For 14 crystals that contain sulfur, the band gaps given below were computed with Quantum ESPRESSO at the rev-vdW-DF2 level. Prior to these calculations, all structures had been relaxed using PBEsol. The mean atomic mass requires no calculation and is obtained from the chemical formula.

<table>
<tr><th>crystal</th><th>mean atomic mass (u)</th><th>band gap (eV)</th></tr>
<tr><td>Ga4SeS3 (Pm)</td><td>56.76</td><td>1.641</td></tr>
<tr><td>ZnHg3S4 (Cm)</td><td>99.42</td><td>0.000</td></tr>
<tr><td>Pb5Te2SeS2 (R3m)</td><td>143.43</td><td>0.698</td></tr>
<tr><td>Pb5Te2Se2S (Imm2)</td><td>148.12</td><td>0.237</td></tr>
<tr><td>Zn2SeS (P3m1)</td><td>60.45</td><td>1.355</td></tr>
<tr><td>CdS (wurtzite)</td><td>72.23</td><td>1.061</td></tr>
<tr><td>Al4SeS3 (Pm)</td><td>35.38</td><td>1.774</td></tr>
<tr><td>ZnS (wurtzite)</td><td>48.72</td><td>2.121</td></tr>
<tr><td>Mg2CdS3 (Cmc2_1)</td><td>42.87</td><td>2.579</td></tr>
<tr><td>Mg3PbS4 (R3m)</td><td>51.04</td><td>1.491</td></tr>
<tr><td>Ge5Te2Se2S (Imm2)</td><td>80.84</td><td>0.000</td></tr>
<tr><td>ZnCd3S4 (Cm)</td><td>66.36</td><td>1.188</td></tr>
<tr><td>Rb2S (antifluorite)</td><td>67.67</td><td>1.851</td></tr>
<tr><td>MgS (wurtzite)</td><td>28.18</td><td>3.399</td></tr>
</table>

The mean band gap is 2.490 eV for the 3 crystals that contain magnesium and 1.084 eV for all others. The mean atomic mass generally runs counter to the band gap, being lower in crystals whose band gap is larger. A counterexample is given by Rb2S and Mg3PbS4. With a band gap of 1.851 eV, Rb2S exceeds Mg3PbS4 (1.491 eV) in this respect, but its mean atomic mass, 67.67 u, is higher than the 51.04 u found for Mg3PbS4.